**Table of maximum gap near the Fermi level, change in volume per atom and distance to the site's neighbours for point defects in crystals that contain titanium**

The table covers 8 point defects in crystals that contain titanium. Their maximum gap near the Fermi level, change in volume per atom and distance to the site's neighbours were not measured but calculated, using PBEsol as implemented in the unnamed code.

| crystal | crystal structure | defect | max. gap near the Fermi level (eV) | change in volume (%) | mean distance to neighbours (Å) |
|---|---|---|---|---|---|
| Ti4Bi2O11 | C2/m | In-doped, cell of 34 atoms | 2.50 | 2.608 | 2.142 |
| TiO2 | P6_422 | 5.56% F | 3.41 | 1.521 | 1.934 |
| Zr3TiO8 | P-43m | 12.5% N | 2.71 | 1.107 | 1.889 |
| La2Ti2O7 | Cmc2_1 | 7.14% N | 1.40 | 0.618 | 1.917 |
| HfTiO4 | I-4m2 | Pd-doped, cell of 30 atoms | 1.41 | 0.518 | 2.008 |
| MgTiNi2Sb2 | I-42d | 25% Te | 0.37 | 0.439 | 2.811 |
| BaTiO3 | R3m | Rb-doped, cell of 45 atoms | 2.31 | 0.059 | 2.862 |
| TiSiC2 | R3m | 6.25% N | 1.14 | -0.573 | 1.947 |

In most pairs of crystals, the one with the larger change in volume per atom also had the larger maximum gap near the Fermi level. Not every pair followed it. La2Ti2O7 with 7.14% N had a larger change in volume per atom than Rb-doped BaTiO3 (0.618 % against 0.059 %), but a maximum gap near the Fermi level of 1.40 eV, which was smaller than the 2.31 eV of Rb-doped BaTiO3. The largest change in volume per atom in the table belonged to In-doped Ti4Bi2O11 (2.608 %), the smallest to TiSiC2 with 6.25% N (-0.573 %).